## Calculated Fermi velocities for crystals that contain antimony

The table lists the Fermi velocities of 11 crystals that contain antimony, calculated with LDA in Elk. All structures had been relaxed beforehand with r2SCAN. No calculation is needed for the mean atomic mass, since the formula determines it.

| crystal | mean atomic mass (u) | mean Fermi velocity (×10⁵ m/s) |
|---|---|---|
| TiSb (NiAs type) | 84.81 | 2.397 |
| NiSb (zinc blende) | 90.23 | 6.808 |
| AlSb (I-4m2) | 74.37 | 11.293 |
| InBSb2 (R3m) | 92.29 | 4.457 |
| GaInSb2 (R-3m) | 107.02 | 8.960 |
| AlSb (Cmcm) | 74.37 | 7.188 |
| TiSb (P6_3/mmc) | 84.81 | 2.111 |
| Ba3Sb (Fm-3m) | 133.44 | 3.112 |
| TiSb (zinc blende) | 84.81 | 1.843 |
| TiSb (rock salt) | 84.81 | 3.383 |
| NiSb (NiAs type) | 90.23 | 6.089 |

No clear trend links the Fermi velocity to the mean atomic mass across these crystals. Averaged over the 4 crystals that contain titanium, the Fermi velocity is 2.433 ×10⁵ m/s. For the rest it is 6.844 ×10⁵ m/s.